For 11 crystals of space group Pa-3, I calculated the volume per atom and bulk modulus with LDA in CP2K, and the results are in the table below.

| crystal | volume per atom (Å³) | bulk modulus (GPa) |
|---|---|---|
| SnO2 | 10.773 | 214 |
| GeS2 | 17.191 | 90 |
| ZnSe2 | 19.872 | 75 |
| GaAs | 20.397 | 71 |
| AlAs | 20.450 | 74 |
| NiTe2 | 20.901 | 97 |
| ZrSe2 | 23.113 | 94 |
| CdSe2 | 23.564 | 64 |
| HgSe2 | 24.440 | 60 |
| InAs | 25.064 | 59 |
| AlSb | 25.866 | 56 |

Crystals with a higher bulk modulus mostly have a smaller volume per atom, though not in every case. Compare NiTe2 with ZnSe2. The bulk modulus of NiTe2 is higher (97 GPa against 75 GPa), and still its volume per atom of 20.901 Å³ is larger than that of ZnSe2, which is 19.872 Å³.

Comparing ZrSe2 with GaAs also breaks the pattern. With 94 GPa, ZrSe2 has the higher bulk modulus of the two (against 71 GPa for GaAs), while its volume per atom of 23.113 Å³ is larger than the 20.397 Å³ of GaAs. Looking at volume per atom, AlSb comes out highest at 25.866 Å³ and SnO2 lowest at 10.773 Å³.